Computed values for crystals that contain germanium: density, formation energy and mean nearest-neighbour distance

Calculations with SevenNet-l3i5 in SevenNet gave the density, formation energy and mean nearest-neighbour distance of 10 crystals that contain germanium. The table below shows the results. Unlike the other values, the mean atomic mass follows directly from the formula.

```
crystal                density (g/cm³)  mean atomic mass (u)  formation energy (eV/atom)  mean nearest-neighbour distance (Å)
HfNiGe (half-Heusler)            10.08                103.27                     -0.6872                                 2.55
ZnCu2GeTe2Se2 (P1)                5.61                 84.78                     -0.2783                                 2.48
HfCo5NiGe6 (Cmm2)                 9.31                 74.43                     -0.3491                                 2.44
HfTiSi2Ge2 (C2)                   7.33                 71.30                     -0.4595                                 2.65
RuSiGe (half-Heusler)             6.88                 67.26                     -0.2163                                 2.51
GeSe4C (C2)                       3.93                 66.75                      0.2069                                 2.09
CoGe (P6_3/mmc)                   6.64                 65.78                      0.2672                                 2.31
HfGeO4 (R-3m)                     8.55                 52.52                     -2.1976                                 2.11
Zr2GeO6 (C222)                    2.81                 39.01                     -2.6139                                 1.85
SiGeO4 (Pc)                       2.89                 27.45                     -2.1947                                 1.65
```

Crystals with a larger mean nearest-neighbour distance mostly have a higher mean atomic mass as well. HfTiSi2Ge2 and ZnCu2GeTe2Se2 are an exception. HfTiSi2Ge2 has the larger mean nearest-neighbour distance (2.65 Å against 2.48 Å). Yet its mean atomic mass is lower, at 71.30 u against 84.78 u. Of the crystals in the table, HfTiSi2Ge2 has the largest mean nearest-neighbour distance, at 2.65 Å. SiGeO4 has the smallest, at 1.65 Å.